We calculated the volume per atom, density and density of states near the Fermi level of 11 crystals of space group R-3m that contain nitrogen with PBEsol, running the calculations in VASP 6.6.1. The table gathers the results. The mean atomic mass in the table is not a result of the calculations. It follows directly from the chemical formula.

| crystal | volume per atom (Å³) | density (g/cm³) | mean atomic mass (u) | DOS within 0.2 eV of the Fermi level (states/eV per atom) |
|---|---|---|---|---|
| Y3N2 | 17.992 | 5.4 | 58.95 | 0.7 |
| Zr5C2N3 | 12.206 | 7.1 | 52.22 | 0.2 |
| Zr3Hf2N5 | 11.619 | 10.0 | 70.07 | 0.3 |
| Hf5NO4 | 11.460 | 14.1 | 97.05 | 0.4 |
| Mg2Ni3N | 11.395 | 5.8 | 39.78 | 0.5 |
| Zr3TiN4 | 11.197 | 7.0 | 47.20 | 0.3 |
| Zr3Mo2N5 | 10.969 | 8.1 | 53.56 | 0.5 |
| Sc4VN5 | 10.507 | 4.8 | 30.08 | 0.2 |
| TaNb3N4 | 10.497 | 10.2 | 64.46 | 0.4 |
| TiNb3N4 | 10.201 | 7.8 | 47.83 | 0.5 |
| TiMo4N5 | 9.732 | 8.6 | 50.17 | 0.6 |

- Scanning the density column, you will find the largest value for Hf5NO4, at 14.1 g/cm³, and the smallest for Sc4VN5, at 4.8 g/cm³.
- There is a tendency here, though not a strict law. A higher mean atomic mass generally goes with a higher density.
- Y3N2 and TiNb3N4 run against this tendency. Y3N2 has the higher mean atomic mass of the two (58.95 u and 47.83 u), while its density is lower (5.4 g/cm³ and 7.8 g/cm³).
- It may seem odd that Y3N2 is less dense than TiNb3N4 even though its atoms are heavier. The reason is that they take up more room, with a volume per atom of 17.992 Å³ against 10.201 Å³.